Below are 8 point defects in crystals that contain oxygen with their gap between filled and empty levels and maximum atomic spin moment, each calculated with PBE0 using VASP 6.6.1. A separate method, r2SCAN, supplies the relaxed crystal structures used here.

| crystal | crystal structure | defect | gap between filled and empty levels (eV) | max. spin moment of an atom (μB) |
|---|---|---|---|---|
| MgScGaO4 | R3m | Au-doped, cell of 28 atoms | 2.4 | 0.527 |
| Ca4As2O | I4/mmm | 10% Sn | 1.1 | 0.287 |
| ZrHfGe2O8 | I-4 | 25% Ga | 0.0 | 0.142 |
| Ta2NbSbO10 | Cm | 10% N | 3.0 | 0.579 |
| BaTiO3 | Pm | Ti vacancy, cell of 29 atoms | 0.0 | 0.609 |
| WO3 | ReO3 type | N-doped, cell of 32 atoms | 0.0 | 0.605 |
| ScTaO4 | P2_1 | 6.25% N | 3.4 | 0.527 |
| VMnCuO4 | Cmcm | Ti-doped, cell of 28 atoms | 1.0 | 4.521 |

Knowing the gap between filled and empty levels of a crystal here says little about its maximum atomic spin moment.